Calculated values of the defect formation energy and maximum atomic spin moment for 14 point defects in crystals that contain zirconium are summarized below. The calculations used PBE as implemented in VASP 6.6.1.

| crystal | crystal structure | defect | defect formation energy (eV) | max. spin moment of an atom (μB) |
|---|---|---|---|---|
| Zr3HfO8 | Pmm2 | Cu interstitial, cell of 25 atoms | 5.20 | 0.130 |
| CsRbZrCl6 | F-43m | Li interstitial, cell of 37 atoms | −0.52 | 0.218 |
| ZrTi3O8 | P1 | Li interstitial, cell of 25 atoms | −0.27 | 0.273 |
| ZrHfSi2O8 | I-4 | Zr vacancy, cell of 59 atoms | 16.06 | 0.383 |
| Zr2SiGeO8 | Cmm2 | Zr vacancy (site 2 of 2), cell of 23 atoms | 14.68 | 0.470 |
| Ba2ZrO4 | I4/mmm | Zr vacancy, cell of 34 atoms | 15.31 | 0.484 |
| Li2ZrTeO6 | R3 | Zr vacancy, cell of 39 atoms | 15.59 | 0.504 |
| ZrHfTi2O8 | Cmm2 | O vacancy (site 4 of 4), cell of 23 atoms | 5.67 | 0.547 |
| ZrGeSn2O8 | I-4 | Sn vacancy (4-fold site), cell of 23 atoms | 10.02 | 0.568 |
| Zr2HfTiSi4O16 | C2 | Si vacancy (site 1 of 3), cell of 23 atoms | 12.81 | 0.584 |
| Na3ZrF8 | Cmcm | Zr-on-Na antisite (site 2 of 2), cell of 24 atoms | −7.08 | 0.592 |
| ZrHfGe2O8 | I-4 | Ge vacancy (site 1 of 2), cell of 23 atoms | 10.42 | 0.596 |
| ZrO2 | Pbcn | Zr vacancy, cell of 23 atoms | 16.81 | 0.607 |
| Zr6MnTe2 | P-62m | Mn-on-Zr antisite (13-fold site), cell of 27 atoms | 1.46 | 3.716 |

The values of the maximum atomic spin moment span a range between the Cu interstitial in Zr3HfO8, at 0.130 μB, and the Mn-on-Zr antisite in Zr6MnTe2, at 3.716 μB. Sorting the crystals by defect formation energy does not bring any clear order into their maximum atomic spin moments. Defect energies are for neutral defects, with atoms exchanged with the pure elements.